Calculated band gaps for crystals of space group R-3m that contain oxygen

The 8 crystals of space group R-3m that contain oxygen in the table come with their band gaps. These are LDA results from Quantum ESPRESSO. The crystal structures were relaxed beforehand with PBEsol. The mean atomic mass is not a calculated result. It follows from the formula.

| crystal | band gap (eV) | mean atomic mass (u) |
|---|---|---|
| KScO2 | 3.5 | 29.01 |
| MgPdO2 | 0.0 | 40.68 |
| LiGaO2 | 4.0 | 27.17 |
| LiCrO2 | 0.5 | 22.73 |
| ZrHfO4 | 3.4 | 55.62 |
| HfTiO4 | 1.5 | 48.39 |
| Fe7O8 | 0.0 | 34.59 |
| RbLaO2 | 3.3 | 64.09 |

The table shows no clear link between mean atomic mass and band gap.